The table lists the calculated density of states near the Fermi level and work function of 6 films with (101) faces, obtained with PBEsol in SIESTA. The crystal structures were relaxed beforehand with PBE.

| crystal | crystal structure | film | DOS within 0.2 eV of the Fermi level (states/eV per atom) | work function (eV) |
|---|---|---|---|---|
| MnGa(101) | P4/mmm | 6.5 Å | 0.73 | 4.50 |
| LaMn2Ge2(101) | I4/mmm | 3.8 Å | 0.92 | 4.41 |
| Al2Cu(101) | I4/mcm | 5.7 Å | 0.33 | 4.32 |
| BaRu2As2(101) | I4/mmm | 7.9 Å | 0.94 | 3.90 |
| Ta2Si(101) | I4/mcm | 9.8 Å | 0.82 | 3.88 |
| KFe2As2(101) | I4/mmm | 7.2 Å | 0.77 | 3.73 |

The density of states near the Fermi level ranges from 0.33 states/eV per atom for Al2Cu(101) to 0.94 states/eV per atom for BaRu2As2(101). Here density of states near the Fermi level gives no clear indication of work function.